Results for crystals that contain aluminium: Fermi velocity, volume per atom and band gap

Below are 8 crystals that contain aluminium with their Fermi velocity, volume per atom and band gap, each calculated in SIESTA using WC.

\begin{tabular}{lrrr}
\hline
crystal & mean Fermi velocity (×10⁵ m/s) & volume per atom (Å³) & band gap (eV) \\
\hline
AlPd (CsCl type) & 10.1 & 14.297 & 0.0 \\
TaAl3 (I4/mmm) & 3.5 & 15.636 & 0.0 \\
AlCu2Ag (F-43m) & 12.6 & 13.593 & 0.0 \\
Hf2AlC (Imm2) & 2.9 & 15.319 & 0.0 \\
AlTe (rock salt) & 10.0 & 24.899 & 0.0 \\
Al3Sn (C2/m) & 11.2 & 19.601 & 0.0 \\
Al2Cu (CdI2 type) & 9.5 & 14.336 & 0.0 \\
V2AlC (R-3m) & 2.5 & 12.072 & 0.0 \\
\hline
\end{tabular}

No clear trend links volume per atom to Fermi velocity in this table. Measured band gaps are usually larger than those calculated with WC.